### Films that contain arsenic: electron affinity and ionisation energy

Here we compare 6 films that contain arsenic by their electron affinity and ionisation energy. Every value comes from an LDA calculation in CP2K 2026.2. Before these calculations, PBE relaxes the crystal structures.

| crystal | crystal structure | film | electron affinity (eV) | ionisation energy (eV) |
|---|---|---|---|---|
| GaInSbAs(100) | Pmm2 | 19.7 Å | 4.58 | 4.66 |
| GaIn4Bi3As2(100) | I-4m2 | 4.6 Å | 4.41 | 4.52 |
| NiSnAs2(11-20) | R3m | 6.0 Å | 4.59 | 4.65 |
| Al2Ga2AsP3(11-20) | R3m | 5.9 Å | 5.17 | 5.61 |
| AlBSbAs(11-20) | R3m | 5.8 Å | 4.18 | 4.28 |
| Al5SbAs3P(11-20) | R3m | 6.1 Å | 5.12 | 5.23 |

Between AlBSbAs(11-20), at 4.18 eV, and Al2Ga2AsP3(11-20), at 5.17 eV, lie the electron affinities of all the other crystals. Crystals with a larger electron affinity mostly have a higher ionisation energy as well. With an electron affinity of 4.59 eV, NiSnAs2(11-20) outranks GaInSbAs(100) at 4.58 eV. Its ionisation energy, however, comes out lower: 4.65 eV for NiSnAs2(11-20) against 4.66 eV for GaInSbAs(100).